**Crystals that contain zirconium and their minimum optical phonon frequency, maximum zone-centre phonon frequency without LO shift and mean nearest-neighbour distance**

We calculated the minimum optical phonon frequency, maximum zone-centre phonon frequency without LO shift and mean nearest-neighbour distance of 6 crystals that contain zirconium. The method was PBEsol. The calculations ran in Quantum ESPRESSO. The column with the mean atomic mass needs no calculation. The formula determines it.

| crystal | structure | min. optical phonon at Γ (cm⁻¹) | max. phonon at Γ, no LO shift (cm⁻¹) | mean nearest-neighbour distance (Å) | mean atomic mass (u) |
|---|---|---|---|---|---|
| ZrSe2 | Pca2_1 | 57.00 | 245 | 2.6314 | 83.06 |
| ZrPdSi | Pnma | 109.93 | 367 | 2.5592 | 75.24 |
| ZrZnCu2 | Heusler | 141.33 | 227 | 2.6463 | 70.92 |
| ZrNbN2 | P-6m2 | 163.80 | 650 | 2.2344 | 53.04 |
| Zr3HfO8 | P-42m | 99.49 | 705 | 2.0708 | 48.35 |
| ZrNF | half-Heusler | 255.63 | 521 | 2.2301 | 41.41 |

Compare the mean nearest-neighbour distance with the maximum zone-centre phonon frequency without LO shift. Where the mean nearest-neighbour distance is larger, the maximum zone-centre phonon frequency without LO shift tends to be lower. An exception is ZrNbN2. Its mean nearest-neighbour distance of 2.2344 Å is larger than the 2.2301 Å of ZrNF. Its maximum zone-centre phonon frequency without LO shift of 650 cm⁻¹ is higher than the 521 cm⁻¹ of ZrNF. The largest mean nearest-neighbour distance in the table belongs to ZrZnCu2, at 2.6463 Å. The smallest belongs to Zr3HfO8, at 2.0708 Å.